### Calculated defect formation energy, maximum shift of a host atom and outward shift of the neighbours of point defects in crystals that contain nitrogen

We look at 11 point defects in crystals that contain nitrogen. The table gives their defect formation energy, maximum shift of a host atom and outward shift of the neighbours. The values were calculated in UPET with PET-OMat-S.

| crystal | crystal structure | defect | defect formation energy (eV) | max. shift of a host atom (Å) | mean outward shift of neighbours (Å) |
|---|---|---|---|---|---|
| ScAl5N6 | R3 | N vacancy (site 1 of 4), cell of 23 atoms | 4.59 | 0.025 | -0.009 |
| ScAl2N3 | P3m1 | Sc vacancy, cell of 23 atoms | 8.95 | 0.211 | 0.152 |
| InTlN2 | P3m1 | In-on-Tl antisite (site 2 of 2), cell of 32 atoms | -1.67 | 0.092 | -0.074 |
| AlGaIn2N4 | I-4 | Al vacancy, cell of 31 atoms | 9.18 | 0.317 | 0.317 |
| TaNbVN3 | Amm2 | V vacancy, cell of 29 atoms | 3.25 | 0.146 | 0.128 |
| SiGeN2O | Cm | N vacancy (next to 2 Ge and 1 Si), cell of 29 atoms | 3.46 | 0.197 | -0.084 |
| TiNbCN | P4/mmm | Ti-on-Nb antisite, cell of 32 atoms | -1.22 | 0.037 | -0.034 |
| Al5InN6 | Cm | Al vacancy (site 1 of 5), cell of 35 atoms | 9.13 | 0.285 | 0.254 |
| SiGe5N8 | Cc | Ge vacancy (site 5 of 5), cell of 27 atoms | 8.88 | 0.239 | 0.030 |
| Al5GaAs3P2N | Cm | P-on-As antisite (site 2 of 3), cell of 36 atoms | -0.33 | 0.077 | -0.065 |
| Mg4ZrSi2SnN8 | P1 | Sn-on-Si antisite (site 2 of 2), cell of 32 atoms | 3.67 | 0.286 | 0.263 |

The Al vacancy in AlGaIn2N4 has the highest defect formation energy in the table, 9.18 eV. The lowest defect formation energy belongs to the In-on-Tl antisite in InTlN2, with -1.67 eV. Crystals with a larger outward shift of the neighbours mostly have a higher defect formation energy as well. The trend has exceptions. One is the Ti-on-Nb antisite in TiNbCN. Its outward shift of the neighbours is -0.034 Å, above the -0.084 Å of the N vacancy in SiGeN2O. But its defect formation energy, -1.22 eV, is lower than the 3.46 eV of the N vacancy in SiGeN2O. Likewise, the V vacancy in TaNbVN3 does not follow the trend when set beside the N vacancy in ScAl5N6. It has a larger outward shift of the neighbours (0.128 Å against -0.009 Å). Yet its defect formation energy is lower (3.25 eV against 4.59 eV).